A table of crystals that contain magnesium: minimum direct gaps

Using LDA in SIESTA 5.4.2, we calculated the minimum direct gaps of 9 crystals that contain magnesium, and the results are collected in the table below. Each structure had first been relaxed with PBE, a separate method from that used for the calculations themselves. The mean atomic mass needs no calculation of this kind, as it follows from the formula alone. Not all of these crystals have necessarily been made, and calculations like these cannot show whether they can be. Some exist only in theory.

```
crystal      structure  mean atomic mass (u)  minimum direct gap (eV)
MgZnO2            R-3m                  30.4                      2.8
MgZnSeS           P3m1                  50.2                      1.6
MgO           wurtzite                  20.2                      3.2
MgNb2O6       P4_2/mnm                  34.0                      2.1
MgGeN2          Pna2_1                  31.2                      2.6
MgCd2PbO4         Amm2                  65.0                      1.5
MgZnO2            Amm2                  30.4                      2.7
Mg2Cd2TeSe3       P3m1                  79.7                      0.8
Mg3Se2S           P3m1                  43.8                      2.5
```

As a loose trend, the mean atomic mass is lower in those crystals whose minimum direct gap is larger. The trend is not without exceptions. The minimum direct gap of Mg3Se2S is larger than that of MgNb2O6, 2.5 eV compared with 2.1 eV, but the mean atomic mass of Mg3Se2S is higher: 43.8 u against 34.0 u. Averaged over the 3 crystals that contain selenium, the minimum direct gap is 1.6 eV. For the others, it is 2.5 eV.